For 11 crystals of space group Cmmm we calculated the minimum direct gap, transverse speed of sound and Poisson's ratio with PBEsol in the unnamed plane-wave code. The values are set out in the following table.

\begin{tabular}{lrrr}
\hline
crystal & minimum direct gap (eV) & transverse speed of sound (km/s) & Poisson's ratio \\
\hline
SiSn2PbO8 & 0.219 & 3.519 & 0.298 \\
GeSnO4 & 0.956 & 4.013 & 0.285 \\
TiSiO4 & 1.080 & 5.932 & 0.255 \\
ZrGe3O8 & 1.857 & 4.409 & 0.278 \\
MgZnO2 & 1.965 & 2.865 & 0.373 \\
HfSiSn2O8 & 2.174 & 3.923 & 0.283 \\
Zr3GeO8 & 2.312 & 4.271 & 0.295 \\
La4TeSO4 & 2.392 & 2.170 & 0.325 \\
Sr3Zr2TiO9 & 2.862 & 3.747 & 0.303 \\
Sc2InF9 & 5.864 & 3.588 & 0.316 \\
YSc2F9 & 6.445 & 3.661 & 0.318 \\
\hline
\end{tabular}

A higher Poisson's ratio tends to go with a lower transverse speed of sound, although not in every case. Compare Zr3GeO8 with HfSiSn2O8: Poisson's ratio 0.295 against 0.283, transverse speed of sound 4.271 km/s against 3.923 km/s. Here the higher Poisson's ratio comes with a higher transverse speed of sound, contrary to the tendency. The 3 crystals that contain silicon have a mean Poisson's ratio of 0.279, against 0.312 for the remainder. Of the crystals listed, MgZnO2 has the highest Poisson's ratio (0.373) and TiSiO4 the lowest (0.255).